The table below lists the calculated maximum atomic spin moment, lattice parameter a and formation energy of 15 crystals of space group P4_322 that contain oxygen. All values were obtained with PBE+U in VASP 6.6.1.

```
crystal,max. spin moment of an atom (μB),a (Å),formation energy (eV/atom)
TaMnTlO4,4.6,6.85,-2.293
TaMnAgO4,4.6,6.49,-2.255
LiMnSbO4,4.6,6.25,-2.102
NaMnRuO4,4.4,6.31,-1.749
NaCrSbO4,3.7,6.64,-1.899
NbFeCuO4,3.7,6.33,-2.038
NaTaCoO4,2.7,6.36,-2.504
LiCrIrO4,2.7,6.01,-1.666
MgZnCrO4,2.1,6.01,-2.226
VAgSbO4,1.9,6.55,-1.533
TaNiAgO4,1.8,6.49,-1.945
LiNbNiO4,1.8,6.05,-2.414
VZnCdO4,1.0,6.28,-1.931
VTlSbO4,0.0,6.87,-1.680
LiVCdO4,0.0,6.22,-2.109
```

No clear connection between the formation energy and the lattice parameter a emerges from these values. Of the entries, 4 crystals contain lithium, and their mean lattice parameter a is 6.13 Å, whereas the remaining crystals average 6.47 Å.